## Crystals of space group P3_121, calculated effective electron mass, formation energy and lattice parameter a

Using VASP with PBE, we computed the effective electron mass, formation energy and lattice parameter a of 7 crystals of space group P3_121. The table gives the values.

```
crystal  electron mass (mₑ)  formation energy (eV/atom)   a (Å)
GaAsO4                 0.44                     -1.4747  5.1146
AlSbO4                 0.51                     -1.9015  5.3276
GaSbO4                 0.41                     -1.4019  5.2972
AlNO4                  0.58                     -0.9683  4.4896
AlPO4                  0.52                     -2.6644  5.0603
GaBiO4                 0.40                     -1.0409  5.2981
AlAsO4                 0.53                     -1.9837  5.1409
```

At the top of the range for formation energy was AlNO4 with -0.9683 eV/atom. At the bottom was AlPO4 with -2.6644 eV/atom. In this table, the effective electron mass and the formation energy showed no clear relation to each other.